The table lists the change in volume per atom and distance to the site's neighbours of 9 point defects in crystals that contain molybdenum, calculated with rev-vdW-DF2 in VASP.

| crystal | crystal structure | defect | change in volume (%) | mean distance to neighbours (Å) |
|---|---|---|---|---|
| TaMoSe4 | P-6m2 | P-doped, cell of 24 atoms | -1.1 | 2.42 |
| Nb2WMoS8 | Pmm2 | Ta-doped, cell of 24 atoms | 0.2 | 2.45 |
| W3MoTe4Se4 | Pm | 12.5% Br | -0.9 | 2.60 |
| WMo2Te6 | P3m1 | Fe-doped, cell of 36 atoms | -0.3 | 2.65 |
| TiMoSe2S2 | P3m1 | As-doped, cell of 24 atoms | -0.6 | 2.73 |
| WMo3Te5Se3 | P3m1 | Sb-doped, cell of 36 atoms | 0.1 | 2.75 |
| WMoTe3S | P3m1 | Al-doped, cell of 24 atoms | 2.1 | 2.80 |
| NbMoTe4 | P-6m2 | Al-doped, cell of 24 atoms | 1.8 | 2.80 |
| WMoSe4 | P-6m2 | 25% Sb | 3.4 | 2.88 |

The calculated change in volume per atom was largest for WMoSe4 with 25% Sb (3.4 %) and smallest for P-doped TaMoSe4 (-1.1 %). A larger change in volume per atom generally went together with a larger distance to the site's neighbours. Ta-doped Nb2WMoS8 and As-doped TiMoSe2S2 did not follow this tendency. Ta-doped Nb2WMoS8 had the larger change in volume per atom of the two (0.2 % against -0.6 %), but its distance to the site's neighbours of 2.45 Å was smaller than the 2.73 Å of As-doped TiMoSe2S2.